For 12 crystals that contain gold, we calculated the density, Fermi velocity and density of states near the Fermi level. The calculations used r2SCAN and were carried out in VASP 6.6.1.

```
crystal,density (g/cm³),mean Fermi velocity (×10⁵ m/s),DOS within 0.2 eV of the Fermi level (states/eV per atom)
V3Au (Cu3Au type),10.2,2.686,1.622
AuPt3 (Cu3Au type),20.5,4.306,0.982
NiAu2Sn (F-43m),14.1,7.038,0.497
YInAu2 (Heusler),11.8,8.769,0.404
InCoAgAu (F-43m),11.7,9.676,0.362
GaAu3 (Cu3Au type),16.0,9.957,0.344
MgAlAu (half-Heusler),7.0,10.590,0.385
InAuSn (half-Heusler),9.8,11.459,0.310
Au3Sn (Fm-3m),15.2,11.506,0.199
AuSn (NiAs type),11.5,12.042,0.313
Au3Si (Fm-3m),14.9,12.104,0.175
InAgAu2 (F-43m),13.9,13.756,0.261
```

In most cases, the crystals with the higher density of states near the Fermi level show the lower Fermi velocity. Compare MgAlAu with InCoAgAu. The density of states near the Fermi level is 0.385 states/eV per atom for MgAlAu and 0.362 states/eV per atom for InCoAgAu. The Fermi velocity is 10.590 ×10⁵ m/s for MgAlAu and 9.676 ×10⁵ m/s for InCoAgAu. So MgAlAu has the higher density of states near the Fermi level but the higher Fermi velocity. The Fermi velocity is highest for InAgAu2 (13.756 ×10⁵ m/s) and lowest for V3Au (2.686 ×10⁵ m/s).